Calculations with SevenNet-l3i5 in SevenNet 0.13.0 provide the mean nearest-neighbour distance and density of the 18 crystals that contain iron gathered in the table below. Unlike the other columns, the mean atomic mass requires no calculation of this kind, since it is fixed by the formula alone.

| crystal | structure | mean nearest-neighbour distance (Å) | mean atomic mass (u) | density (g/cm³) |
|---|---|---|---|---|
| TiTaFe2 | Heusler | 2.611 | 85 | 10.312 |
| InFeCo2 | Heusler | 2.590 | 72 | 8.956 |
| GaFe3 | Cu3Au type | 2.583 | 59 | 8.078 |
| FeNiW6 | Pm-3 | 2.539 | 152 | 16.693 |
| ZrHfFe2Si2 | P-62m | 2.500 | 73 | 8.223 |
| Al4Fe2CoRh | P4/mmm | 2.495 | 48 | 6.426 |
| FeCo | WC type | 2.484 | 57 | 8.634 |
| CaFe2As2 | I4/mmm | 2.482 | 60 | 5.996 |
| TiFe2 | P6_3/mmc | 2.476 | 53 | 7.032 |
| LaFe2Si2 | I4/mmm | 2.469 | 61 | 6.255 |
| Fe3NiPtIr | P4mm | 2.468 | 102 | 12.804 |
| Fe2CoNi | Pmma | 2.462 | 57 | 8.345 |
| FeNi2Si | Heusler | 2.461 | 50 | 7.280 |
| MnFe2PtB2 | Cmm2 | 2.170 | 64 | 10.690 |
| Sr4Fe2NiPtO12 | I4/mmm | 2.108 | 45 | 6.085 |
| NaLa2FeO6 | R-3 | 2.028 | 45 | 5.785 |
| FeAsO3 | R3m | 1.870 | 36 | 4.399 |
| LiFeP2O7 | P2_1 | 1.618 | 22 | 2.921 |

The mean atomic mass and the mean nearest-neighbour distance tend to go together: where the mean atomic mass is higher, the mean nearest-neighbour distance is mostly larger as well. Compare MnFe2PtB2 and Al4Fe2CoRh. Although the mean atomic mass of MnFe2PtB2 is higher (64 u against 48 u), its mean nearest-neighbour distance (2.170 Å) is smaller than the 2.495 Å of Al4Fe2CoRh. The largest mean nearest-neighbour distance in the table belongs to TiTaFe2 and the smallest to LiFeP2O7, the two values being 2.611 Å and 1.618 Å.